For 13 crystals of space group P-3m1, the density and volume per atom given here were obtained from LDA calculations carried out with SIESTA. The mean atomic mass needs no calculation of the crystal and is obtained from the formula alone.

```
crystal   density (g/cm³)  mean atomic mass (u)  volume per atom (Å³)
CaPb2Bi2              8.5                   174                 33.90
InCuI4                6.3                   114                 30.15
In2Se3                6.3                    93                 24.71
VSn3Se8               6.2                    87                 23.37
Ge2Sb2S5              4.8                    61                 21.23
Mg3As2                3.6                    45                 20.72
AlB2Sb3               5.6                    69                 20.49
GaIn2P3               5.7                    65                 18.93
Pt3Si2               13.7                   128                 15.54
Co2NiSi6              5.1                    38                 12.39
MgCd2F6               5.8                    40                 11.62
Al2Ge2O5              4.9                    31                 10.61
VMoN2                 8.1                    44                  9.01
```

Among the entries, Pt3Si2 has the highest density at 13.7 g/cm³, while Mg3As2 has the lowest, at 3.6 g/cm³. The density and the mean atomic mass tend to rise together: where the density is higher, the mean atomic mass is mostly higher too. VMoN2 and AlB2Sb3 go against this: VMoN2 has the higher density of the two (8.1 g/cm³ against 5.6 g/cm³), yet its mean atomic mass is lower (44 u against 69 u). With a volume per atom of 20.49 Å³, against 9.01 Å³ for VMoN2, AlB2Sb3 ends up less dense even though its atoms are heavier. Density equals mean atomic mass divided by volume per atom, and here the volume wins.